Below are the outward shift of the neighbours, maximum shift of a host atom and gap between filled and empty levels for 8 point defects in crystals that contain oxygen, calculated with PBE as implemented in VASP.

| crystal | crystal structure | defect | mean outward shift of neighbours (Å) | max. shift of a host atom (Å) | gap between filled and empty levels (eV) |
|---|---|---|---|---|---|
| BaSn2PbO6 | Amm2 | Sn vacancy, cell of 29 atoms | 0.170 | 0.86 | 0.24 |
| ZnSnO3 | R-3 | Zn vacancy, cell of 39 atoms | 0.128 | 0.18 | 0.00 |
| HfSi2SnO8 | I-4m2 | Sn vacancy, cell of 47 atoms | 0.126 | 0.20 | 0.00 |
| AlInCu2O4 | Pnnm | In vacancy, cell of 31 atoms | 0.094 | 0.10 | 0.00 |
| Ga3PO7 | R3m | Ga vacancy, cell of 32 atoms | 0.065 | 0.23 | 0.03 |
| Zn5CdO6 | Pmm2 | O vacancy (site 1 of 4), cell of 23 atoms | -0.150 | 0.44 | 0.72 |
| ScInCdO4 | Imma | Sc-on-Cd antisite, cell of 28 atoms | -0.174 | 0.19 | 0.00 |
| AlGa2InO6 | R3 | Al-on-In antisite, cell of 40 atoms | -0.177 | 0.25 | 2.43 |

Crystals with a larger maximum shift of a host atom tend to have a larger gap between filled and empty levels as well, though the trend is not strict. The trend breaks for the Sn vacancy in BaSn2PbO6 relative to the Al-on-In antisite in AlGa2InO6, where a larger maximum shift of a host atom (0.86 Å rather than 0.25 Å) comes with a gap between filled and empty levels that is smaller, namely 0.24 eV rather than 2.43 eV.